Results for point defects in crystals that contain cadmium: distance to the site's neighbours, change in volume per atom and gap between filled and empty levels

Below are 9 point defects in crystals that contain cadmium with their distance to the site's neighbours, change in volume per atom and gap between filled and empty levels, each calculated with HISS using the unnamed code.

\begin{tabular}{lrrrrr}
\hline
crystal & crystal structure & defect & mean distance to neighbours (Å) & change in volume (\%) & gap between filled and empty levels (eV) \\
\hline
CdAg2GeTe4 & I-42m & Sn-doped, cell of 32 atoms & 2.745 & 1.300 & 0.92 \\
CdSiP2 & I-42d & 10\% Zn & 2.424 & -1.032 & 2.28 \\
Cd5HgSe5S & R3 & Mg-doped, cell of 24 atoms & 2.559 & -0.723 & 1.85 \\
CdS & rock salt & Ca-doped, cell of 32 atoms & 2.791 & 0.895 & 1.66 \\
CdSe & wurtzite & Zn-doped, cell of 36 atoms & 2.485 & -1.246 & 2.00 \\
In2CdO4 & spinel & 12.5\% Ga & 2.023 & -2.395 & 3.60 \\
CdSnAs2 & I-42d & In-doped, cell of 32 atoms & 2.614 & -0.036 & 0.00 \\
In4CdP4S & R3m & Ge-doped, cell of 40 atoms & 2.423 & -0.521 & 0.00 \\
CdTe & wurtzite & Hg-doped, cell of 36 atoms & 2.826 & -0.028 & 1.82 \\
\hline
\end{tabular}

Crystals with a larger gap between filled and empty levels tend to have a smaller change in volume per atom, though not in every case. Compared with Ge-doped In4CdP4S, Ca-doped CdS has a larger gap between filled and empty levels (1.66 eV against 0.00 eV) and still a change in volume per atom that is larger (0.895 % against -0.521 %).